**The densities of states near the Fermi level of crystals of space group P2/m**

The following table gives calculated values for 7 crystals of space group P2/m: the densities of states near the Fermi level, obtained with PBEsol in FLEUR. Of the listed quantities, the mean atomic mass is the one that does not depend on the calculations, since the formula determines it.

| crystal | DOS within 0.2 eV of the Fermi level (states/eV per atom) | mean atomic mass (u) |
|---|---|---|
| NiRu2Mo | 1.14 | 89 |
| HfTiNb2N4 | 0.40 | 59 |
| CrRuB8 | 0.28 | 24 |
| HfTiV2N4 | 0.51 | 48 |
| LiScNbS4 | 0.32 | 39 |
| PdPtTe2Se2 | 0.41 | 119 |
| HfTiTa2N4 | 0.38 | 81 |

There is a general trend in the table. When the mean atomic mass is higher, the density of states near the Fermi level is in most cases higher as well. An exception can be seen in HfTiTa2N4 and HfTiV2N4. With a mean atomic mass of 81 u against 48 u, HfTiTa2N4 has the higher mean atomic mass, and still its density of states near the Fermi level is lower: 0.38 states/eV per atom against 0.51 states/eV per atom for HfTiV2N4. Consider HfTiV2N4 0.51 states/eV per atom, HfTiNb2N4 0.40 states/eV per atom, HfTiTa2N4 0.38 states/eV per atom. Replacing one element with the next one down its group lowers the density of states near the Fermi level at every step. The density of states near the Fermi level ranges from 0.28 states/eV per atom for CrRuB8 to 1.14 states/eV per atom for NiRu2Mo.